The table lists the mean nearest-neighbour distance and density of 15 crystals that contain copper, calculated with PBEsol in SIESTA 5.4.2. Mean atomic mass comes from the formula, not from the calculations.

```
crystal,mean atomic mass (u),mean nearest-neighbour distance (Å),density (g/cm³)
MgCuF3 (cubic perovskite),28.97,2.0957,4.1
MgCuP (P4/nmm),39.61,2.4878,4.4
Al2NiCu (Heusler),44.05,2.5210,5.9
AlCu (NiAs type),45.26,2.4533,4.9
SrLaCuO4 (Cmmm),50.58,2.0998,6.5
Cu2ZnSnS4 (I-42m),54.93,2.3149,4.6
LiCu4As2P (P4/mmm),55.24,2.3668,4.8
Al2Ni3Cu2Rh (Fmm2),57.51,2.5108,8.1
ZnCuAgSnS4 (I-4),60.47,2.3391,4.7
CoCu (Pmm2),61.24,2.4417,9.4
NiCuPdSn (Pmmm),86.84,2.6610,10.3
Cu4I3Br (P-43m),89.35,2.5248,5.7
SrCu2PbSe4 (Ama2),92.22,2.5670,6.2
NiCu8Pt3 (Pmmm),96.03,2.5785,13.0
InCuAu (half-Heusler),125.11,2.6857,10.4
```

At the extremes of density stand NiCu8Pt3 with 13.0 g/cm³ and MgCuF3 with 4.1 g/cm³. Where the density is higher, the mean atomic mass tends to be higher too. The trend fails for Al2NiCu against ZnCuAgSnS4. With the higher density (5.9 g/cm³ against 4.7 g/cm³), Al2NiCu has the lower mean atomic mass (44.05 u against 60.47 u). Heavier atoms, yet lower density: the atoms of ZnCuAgSnS4 take up more room than those of Al2NiCu (21.182 Å³ against 12.334 Å³). A further exception concerns Al2Ni3Cu2Rh and Cu4I3Br. Although the density of Al2Ni3Cu2Rh is higher (8.1 g/cm³ against 5.7 g/cm³), its mean atomic mass is lower (57.51 u against 89.35 u). Although the atoms of Cu4I3Br are heavier, its volume per atom of 26.106 Å³, against 11.833 Å³ for Al2Ni3Cu2Rh, makes it the less dense of the two. The 4 crystals that contain nickel have a mean density of 9.3 g/cm³, the others one of 6.0 g/cm³.